**Calculated surface energy and mean nearest-neighbour distance of films that contain oxygen**

Listed are 9 films that contain oxygen with their surface energy and mean nearest-neighbour distance, as calculated with MACE-MPA-0 in MACE 0.3.16.

| crystal | crystal structure | film | surface energy (J/m²) | mean nearest-neighbour distance (Å) |
|---|---|---|---|---|
| Mg2SO(110) | P4/mmm | 4.9 Å | 0.01 | 2.1940 |
| ZrO(10-11) | P-62m | 10.4 Å | 0.90 | 2.1741 |
| La2CuO4(100) | I4/mmm | 7.9 Å | 0.87 | 2.1576 |
| ZrO2(001) | I4_1/amd | 8.1 Å | 1.10 | 2.1090 |
| LiTiO2(110) | P4/mmm | 10.5 Å | 0.47 | 2.0112 |
| IrO2(110) | rutile | 12.6 Å | 1.30 | 1.9814 |
| RuO2(001) | rutile | 7.7 Å | 1.71 | 1.9165 |
| TiGeO4(100) | Pmn2_1 | 8.7 Å | 1.31 | 1.8247 |
| CaO2(010) | C2/c | 5.3 Å | 1.56 | 1.7834 |

The mean nearest-neighbour distance broadly runs against the surface energy: crystals whose surface energy is higher mostly have a smaller mean nearest-neighbour distance. ZrO(10-11) departs from this: its surface energy is higher than that of LiTiO2(110) (0.90 J/m² against 0.47 J/m²), yet its mean nearest-neighbour distance is larger (2.1741 Å against 2.0112 Å).